Table of band gap and volume per atom for crystals of space group Cm that contain oxygen

This entry records band gap and volume per atom of 7 crystals of space group Cm that contain oxygen. The values were calculated with PBEsol, using VASP 6.6.1.

```json
[
  {"crystal": "HfTi2NbO8", "band gap (eV)": 0.0, "volume per atom (Å³)": 12.952},
  {"crystal": "Mn2MoGeO7", "band gap (eV)": 0.7, "volume per atom (Å³)": 12.832},
  {"crystal": "ZrHf2Pb3O9", "band gap (eV)": 3.0, "volume per atom (Å³)": 14.238},
  {"crystal": "ZrSn3O8", "band gap (eV)": 2.0, "volume per atom (Å³)": 14.343},
  {"crystal": "Zn3CdHg2O6", "band gap (eV)": 0.0, "volume per atom (Å³)": 14.139},
  {"crystal": "La2ScAlO6", "band gap (eV)": 3.1, "volume per atom (Å³)": 15.036},
  {"crystal": "Al3BiO6", "band gap (eV)": 0.4, "volume per atom (Å³)": 11.447}
]
```

A tendency showed between band gap and volume per atom: the two mostly rose together. Mn2MoGeO7 and Zn3CdHg2O6 did not fit the tendency. Mn2MoGeO7 had the larger band gap, 0.7 eV against 0.0 eV, and still the smaller volume per atom, 12.832 Å³ against 14.139 Å³.